**Results for crystals that contain oxygen: minimum direct gaps**

We calculated the minimum direct gaps of 11 crystals that contain oxygen with revPBE+D3, using GPAW, and collected the results in this table. These calculations start from structures that were relaxed with PBE beforehand. Unlike the other columns, the mean atomic mass is simply worked out from each formula.

```
crystal	structure	mean atomic mass (u)	minimum direct gap (eV)
SrAgOF	P4/nmm	57.62	0.43
GeSnO4	Cmmm	42.56	0.69
In2O3	C2/m	55.53	0.85
MgZn2O3	P3m1	33.84	1.32
AlGaIn2O6	Cm	42.23	1.83
Ga2O3	C2/m	37.49	2.10
SiGeO4	P2_1/c	27.45	2.48
Mg3ZnO4	Pm-3m	25.29	3.28
Mg3ZnO4	Cmmm	25.29	3.30
Mg3ZnO4	P4/mmm	25.29	3.39
Mg3ZnO4	C2/m	25.29	3.56
```

Crystals with a higher mean atomic mass tend to have a smaller minimum direct gap. Compare In2O3 with GeSnO4. Although the mean atomic mass of In2O3 is higher (55.53 u against 42.56 u), its minimum direct gap is larger, at 0.85 eV against 0.69 eV. The minimum direct gap ranges from 0.43 eV for SrAgOF up to 3.56 eV for Mg3ZnO4 (C2/m). For the 5 crystals that contain zinc, the mean minimum direct gap comes to 2.97 eV. The remaining crystals average 1.40 eV.